Films with (0001) faces: mean nearest-neighbour distance and surface energy

This table gives 16 films with (0001) faces with their mean nearest-neighbour distance and surface energy, calculated in UPET 0.3.1 with PET-OMat-S.

```
crystal        crystal structure    film  mean nearest-neighbour distance (Å)  surface energy (J/m²)
Ni3S2(0001)                  R32   7.0 Å                               2.2149                    1.1
Sr3CrN3(0001)             P6_3/m   5.3 Å                               2.0663                    0.4
LiNbO3(0001)                 R-3   4.7 Å                               1.9210                    0.2
Hf(0001)                     hcp  10.0 Å                               3.0850                    1.8
Mn3Pt(0001)             P6_3/mmc   8.0 Å                               2.4638                    2.2
Ce2O3(0001)                P-3m1  11.9 Å                               2.3837                    0.6
Y2O3(0001)                  R-3c  14.9 Å                               2.1992                    1.3
Tc(0001)                     hcp   4.4 Å                               2.5475                    2.0
IrRu2(0001)            CdI2 type  13.2 Å                               2.6466                    2.7
Ga(0001)                    R-3m   6.1 Å                               2.5333                    0.4
GeO2(0001)                P3_121   7.6 Å                               1.7703                    0.8
Sc(0001)                     hcp  20.3 Å                               3.1666                    1.1
MgCd3(0001)             P6_3/mmc  12.6 Å                               3.1016                    0.4
TiGe(0001)              P6_3/mmc  15.2 Å                               2.5217                    1.2
Ni(0001)                     hcp  14.1 Å                               2.4668                    2.0
AlCoO3(0001)                 R-3   4.3 Å                               1.7626                    1.7
```

Between surface energy and mean nearest-neighbour distance the table shows no evident link.